We calculate the volumes per atom of 7 crystals of space group P-6m2 with PET-OMat-S, using UPET, and collect the results in the table below. Note the difference in origin: the calculations give the other values, while the formula gives the mean atomic mass.

\begin{tabular}{lrr}
\hline
crystal & volume per atom (Å³) & mean atomic mass (u) \\
\hline
Ta6AlSiC4 & 13.18 & 99 \\
In2CoCu & 17.19 & 88 \\
Co3Mo & 12.11 & 68 \\
Mn2TeS & 18.78 & 67 \\
YMg & 28.47 & 57 \\
Y5GaN6 & 16.50 & 50 \\
MgCo6Si5Ge & 12.14 & 45 \\
\hline
\end{tabular}

Knowing the volume per atom of a crystal here tells you little about its mean atomic mass.